**A survey of mean nearest-neighbour distance and formation energy in crystals of four elements**

Here we compare 6 crystals of four elements in terms of their mean nearest-neighbour distance and formation energy. The values were computed with PET-OMat-S, using UPET 0.3.1. The mean atomic mass is not a result of the calculations. It follows directly from the chemical formula.

| crystal | mean atomic mass (u) | mean nearest-neighbour distance (Å) | formation energy (eV/atom) |
|---|---|---|---|
| GaCdGeH (P3m1) | 63.9 | 2.097 | 0.252 |
| Sr2MnReSb4 (I-4m2) | 112.9 | 2.949 | -0.324 |
| ZrHfMo2N4 (Cm) | 64.7 | 2.183 | -1.041 |
| TiVWN3 (Imm2) | 54.1 | 2.066 | -0.926 |
| Ta2W4CN5 (Cm) | 98.3 | 2.197 | -0.515 |
| TaNb2V3C6 (P-6) | 49.3 | 2.040 | -0.035 |

Of the crystals in the table, Sr2MnReSb4 has the largest mean nearest-neighbour distance, at 2.949 Å, and TaNb2V3C6 the smallest, at 2.040 Å. The ranking by mean atomic mass is identical to the ranking by mean nearest-neighbour distance for every crystal in the table. It is instructive to look at ZrHfMo2N4 and Ta2W4CN5. Their mean nearest-neighbour distance hardly differs (2.183 Å, 2.197 Å), but the mean atomic mass of ZrHfMo2N4 is 64.7 u and that of Ta2W4CN5 is 98.3 u.